We calculated the densities of states near the Fermi level of 8 crystals that contain tungsten using LDA as implemented in Quantum ESPRESSO 7.5, and the results are collected in the following table. The crystal structures used in these calculations had previously been relaxed at the PBEsol level. The mean atomic mass is not a calculated result but follows directly from the chemical formula.

| crystal | structure | DOS within 0.2 eV of the Fermi level (states/eV per atom) | mean atomic mass (u) |
|---|---|---|---|
| W3Mo4 | R3m | 0.79 | 134 |
| Ta3W4 | C2/m | 0.53 | 183 |
| Ti4WC5 | R-3m | 0.25 | 44 |
| WGe | Pmma | 0.92 | 128 |
| NbW2CN2 | P-6m2 | 0.29 | 83 |
| BaSrW2O6 | Fm-3m | 0.31 | 69 |
| W4Mo3 | C2/m | 0.55 | 146 |
| WSiC2 | P3m1 | 0.34 | 59 |

- In general, a higher density of states near the Fermi level goes along with a higher mean atomic mass in this set.
- Not all pairs follow the trend. For WGe, the density of states near the Fermi level is higher than for Ta3W4 (0.92 states/eV per atom against 0.53 states/eV per atom), while the mean atomic mass of WGe (128 u) is lower than that of Ta3W4 (183 u).
- The 3 crystals that contain carbon have a mean density of states near the Fermi level of 0.29 states/eV per atom, while the remaining ones average 0.62 states/eV per atom.
- Among the crystals in the table, WGe has the highest density of states near the Fermi level (0.92 states/eV per atom), whereas Ti4WC5 has the lowest (0.25 states/eV per atom).